**A survey of films with (10-10) faces: computed mean nearest-neighbour distance and surface energy**

Calculations with UPET at the PET-OMat-S level supply the mean nearest-neighbour distance and surface energy of the 11 films with (10-10) faces assembled in the table.

```
crystal             crystal structure    film  mean nearest-neighbour distance (Å)  surface energy (J/m²)
RhPb(10-10)                    P6/mmm   8.2 Å                                2.766                   0.84
Fe2Ni(10-10)                    P-3m1  14.0 Å                                2.400                   2.24
FePd(10-10)                 NiAs type   9.2 Å                                2.589                   1.53
VMoN2(10-10)                    P-3m1   7.3 Å                                2.030                   1.94
MgS(10-10)                     P6_3mc   3.4 Å                                2.361                   0.40
CrSb(10-10)                 NiAs type   7.0 Å                                2.710                   0.90
Ba2SrPt3Sb3(10-10)                R32   6.8 Å                                2.832                   0.59
TaC(10-10)                     P6_3mc  11.8 Å                                2.057                   1.81
Ta2NbC3(10-10)                  P-3m1   8.2 Å                                2.098                   3.03
Al(10-10)                         hcp  12.4 Å                                2.788                   0.73
MnCo(10-10)                      R-3m   3.5 Å                                2.338                   2.73
```

VMoN2(10-10) has the smallest mean nearest-neighbour distance in the table, 2.030 Å, whereas that of Ba2SrPt3Sb3(10-10), 2.832 Å, is the largest. On the whole, the surface energy and the mean nearest-neighbour distance move in opposite directions: where the surface energy is higher, the mean nearest-neighbour distance is usually smaller. A counterexample is provided by RhPb(10-10), whose surface energy is higher than that of MgS(10-10) (0.84 J/m² against 0.40 J/m²) while its mean nearest-neighbour distance is larger (2.766 Å against 2.361 Å).